Calculated here with PET-MAD-S 1.6 in UPET: volume per atom and density of 10 crystals of space group I4/mmm, one row per crystal. For reference, the mean atomic mass is read off the formula rather than calculated.

\begin{tabular}{lrrr}
\hline
crystal & mean atomic mass (u) & volume per atom (Å³) & density (g/cm³) \\
\hline
Cs5Sr2As3 & 106.46 & 42.14 & 4.2 \\
Ba3Zr2S7 & 68.24 & 26.90 & 4.2 \\
SrPd2Sb2 & 108.80 & 23.73 & 7.6 \\
LaAl4 & 49.37 & 20.99 & 3.9 \\
Ba3SnO4 & 74.34 & 20.12 & 6.1 \\
Y2Al5In & 53.44 & 20.05 & 4.4 \\
LaRu2As2 & 98.18 & 19.06 & 8.6 \\
NbW6 & 170.85 & 16.24 & 17.5 \\
AgPt2 & 166.01 & 15.91 & 17.3 \\
Ga3W & 98.25 & 14.92 & 10.9 \\
\hline
\end{tabular}

Cs5Sr2As3 has the largest volume per atom of the set, 42.14 Å³, while the smallest volume per atom is that of Ga3W, 14.92 Å³. There is a general tendency for a higher density to come with a smaller volume per atom. Not every pair follows the tendency. The density of SrPd2Sb2 is higher than that of Y2Al5In (7.6 g/cm³ versus 4.4 g/cm³), while its volume per atom of 23.73 Å³ is larger than the 20.05 Å³ of Y2Al5In. For SrPd2Sb2 the volume per atom is larger, yet the density is higher than for Y2Al5In. Mean atomic mass settles it: 108.80 u for SrPd2Sb2 against 53.44 u for Y2Al5In, and density is mass over volume per atom.